For 9 crystals that contain lithium we calculated the volumes per atom with r2SCAN+SOC, using the unnamed plane-wave code. The results are collected in the table below. The mean atomic mass in the table is not a calculated result. It follows directly from the formula.

| crystal | mean atomic mass (u) | volume per atom (Å³) |
|---|---|---|
| Li7Pb2 (Cmmm) | 51.44 | 18.37 |
| Li2AgBi (F-43m) | 82.68 | 19.64 |
| Li2NbBiO6 (P4/m) | 41.18 | 12.02 |
| Li3Sb (I4/mmm) | 35.65 | 17.51 |
| LiInTe2 (R-3m) | 94.24 | 27.51 |
| LiAuSe (P6_3/mmc) | 94.29 | 20.20 |
| LiBi (P4/mmm) | 107.96 | 24.09 |
| Li7Sn2 (Cmmm) | 31.78 | 17.70 |
| Li3Bi (I4/mmm) | 57.45 | 18.79 |

The volume per atom spans a range from 12.02 Å³ for Li2NbBiO6 up to 27.51 Å³ for LiInTe2. In most rows, a larger volume per atom is paired with a higher mean atomic mass. Treat this as a tendency, not a rule. When Li7Sn2 and Li2NbBiO6 are compared, the tendency is reversed: Li7Sn2 has the larger volume per atom, 17.70 Å³ against 12.02 Å³, yet its mean atomic mass is lower, 31.78 u against 41.18 u.